Computed density and volume per atom for a set of crystals that contain titanium

Here we look at 7 crystals that contain titanium. Their density and volume per atom, as listed below, are results of calculations with MACE-MPA-0+D3(BJ), performed in MACE.

| crystal | structure | density (g/cm³) | volume per atom (Å³) |
|---|---|---|---|
| CaTiO3 | R-3 | 3.72 | 12.1 |
| TiSi8SnC10 | Pm | 3.84 | 11.1 |
| KLaTi2O6 | P4/mmm | 5.13 | 12.0 |
| Ba2CaTi3O9 | P4/mmm | 5.37 | 12.4 |
| BaTiO3 | Amm2 | 5.92 | 13.1 |
| Ba2ZrTiO6 | Pmm2 | 5.96 | 14.2 |
| La2MgTiO6 | P2_1/c | 6.07 | 12.2 |

When we compare volume per atom and density, we find that the two tend to rise together: a larger volume per atom mostly goes with a higher density. The tendency does not hold for every pair. Compare BaTiO3 and La2MgTiO6: BaTiO3 has the larger volume per atom (13.1 Å³ against 12.2 Å³), while its density is lower (5.92 g/cm³ against 6.07 g/cm³). In units of g/cm³, the density is 1.6605 times the mean atomic mass in u divided by the volume per atom in Å³. In words, it is simply mass per atom over volume per atom. Of the crystals in the table, La2MgTiO6 has the highest density, 6.07 g/cm³, and CaTiO3 has the lowest, 3.72 g/cm³.